For this report I calculated the density and volume per atom of 9 crystals of space group P4/mmm with PET-OMat-S+D3(BJ), using UPET 0.3.1, and the results are collected in the table. I did not calculate the mean atomic mass, since it can be worked out from the chemical formula alone.

<table>
<tr><th>crystal</th><th>density (g/cm³)</th><th>mean atomic mass (u)</th><th>volume per atom (Å³)</th></tr>
<tr><td>Sc5GaN6</td><td>4.76</td><td>31.55</td><td>11.0</td></tr>
<tr><td>TaAlPb2O6</td><td>9.67</td><td>71.83</td><td>12.3</td></tr>
<tr><td>BaSrHf2O6</td><td>7.89</td><td>67.79</td><td>14.3</td></tr>
<tr><td>Sr2CeSnO6</td><td>5.74</td><td>53.01</td><td>15.3</td></tr>
<tr><td>Ba2ZrPbO6</td><td>7.18</td><td>66.91</td><td>15.5</td></tr>
<tr><td>Ba2InBiO6</td><td>7.38</td><td>69.45</td><td>15.6</td></tr>
<tr><td>LuBi2ClO4</td><td>8.89</td><td>86.55</td><td>16.2</td></tr>
<tr><td>CsNaPb2Cl6</td><td>3.51</td><td>78.30</td><td>37.0</td></tr>
<tr><td>BaSrTe2</td><td>5.01</td><td>120.04</td><td>39.8</td></tr>
</table>

The volume per atom ranges from 11.0 Å³ for Sc5GaN6 to 39.8 Å³ for BaSrTe2. In general I found that a higher mean atomic mass goes together with a larger volume per atom, but not in every case. For TaAlPb2O6 and Ba2ZrPbO6, the relation is reversed. The mean atomic mass of TaAlPb2O6 is higher (71.83 u against 66.91 u), but its volume per atom is smaller (12.3 Å³ against 15.5 Å³). Averaged over the 6 crystals that contain oxygen, the volume per atom is 14.9 Å³. For the remaining crystals the average is 29.3 Å³.